Using VASP 6.6.1 at the r2SCAN level, we obtain the formation energy and band gap for 9 crystals of space group I2_12_12_1 that contain tin. The table below summarizes them. The column of mean atomic masses follows from the formulas and owes nothing to the calculations.

```
crystal   formation energy (eV/atom)  band gap (eV)  mean atomic mass (u)
Si3Ge4Sn                      0.0483           0.57                 61.69
MgSnAsP                      −0.4131           1.37                 62.23
Hf3SnO8                      −3.3698           4.53                 65.18
BeSnTeC                       0.4332           0.00                 66.83
HfSnS4                       −0.9885           0.87                 70.91
ZnSnAsP                      −0.2625           0.76                 72.50
MgSnSbP                      −0.2700           0.81                 73.94
SnSeS                        −0.4010           2.01                 76.58
MgSnBiP                      −0.1856           0.27                 95.74
```

Among these crystals, BeSnTeC has the highest formation energy, 0.4332 eV/atom, and Hf3SnO8 the lowest, −3.3698 eV/atom. On the whole, the band gap falls as the formation energy rises, although the trend admits exceptions. Compare SnSeS with HfSnS4. The formation energy of SnSeS is higher (−0.4010 eV/atom against −0.9885 eV/atom), while its band gap is larger (2.01 eV against 0.87 eV). We see a steady rise in the formation energy when a single element moves down its group: MgSnAsP −0.4131 eV/atom, MgSnSbP −0.2700 eV/atom, MgSnBiP −0.1856 eV/atom.